**Computed band gaps for a set of crystals with the cubic perovskite structure that contain oxygen**

We calculated the band gaps of 9 crystals with the cubic perovskite structure that contain oxygen at the G0W0@PBE level with VASP 6.6.1. The values are listed in the table below. The crystal structures had previously been relaxed with LDA. The mean atomic mass is fixed by the chemical formula and is therefore not a result of the calculations.

| crystal | band gap (eV) | mean atomic mass (u) |
|---|---|---|
| BaZrO3 | 4.75 | 55.31 |
| NaNbO3 | 2.74 | 32.78 |
| SrSnO3 | 3.58 | 50.87 |
| SnPbO3 | 3.08 | 74.78 |
| CaSnO3 | 3.96 | 41.36 |
| NaTaO3 | 3.58 | 50.39 |
| SrTiO3 | 3.49 | 36.70 |
| BaSnO3 | 2.64 | 60.81 |
| LaAlO3 | 4.83 | 42.78 |

Across the table, the band gap is largest for LaAlO3 (4.83 eV) and smallest for BaSnO3 (2.64 eV). We find no consistent trend linking the band gap to the mean atomic mass among the entries listed. In the series CaSnO3 3.96 eV, SrSnO3 3.58 eV, BaSnO3 2.64 eV, only one element is replaced by the next heavier member of its group, and the band gap diminishes with every substitution.